**On the substitution energy and distance to the site's neighbours of point defects in crystals that contain rhodium**

Set out below are the substitution energy and distance to the site's neighbours of 8 point defects in crystals that contain rhodium. Every value was calculated with GPAW, using PBEsol.

| crystal | crystal structure | defect | substitution energy (eV) | mean distance to neighbours (Å) |
|---|---|---|---|---|
| LiRhB2 | P-6m2 | P-doped, cell of 24 atoms | 0.9 | 1.7848 |
| CoRh2O4 | spinel | Sb-doped, cell of 28 atoms | 0.8 | 2.1284 |
| MgRh2O4 | spinel | Sb-doped, cell of 28 atoms | 4.9 | 2.1466 |
| Rh2Bi | antifluorite | Pb-doped, cell of 24 atoms | 0.6 | 2.6685 |
| Li8AlGa3Rh4 | P-43m | Cd-doped, cell of 32 atoms | 1.0 | 2.6774 |
| AlRh3 | P6_3/mmc | Cd-doped, cell of 24 atoms | 2.2 | 2.7344 |
| Ti2Al2RhRu3 | P4/mmm | Mn-doped, cell of 32 atoms | 1.3 | 2.7947 |
| Zr2Rh | I4/mcm | Pd-doped, cell of 24 atoms | 0.2 | 2.7967 |

Of the crystals in the table, Sb-doped MgRh2O4 has the highest substitution energy, at 4.9 eV, and Pd-doped Zr2Rh the lowest, at 0.2 eV. One looks in vain here for a systematic link between the substitution energy and the distance to the site's neighbours.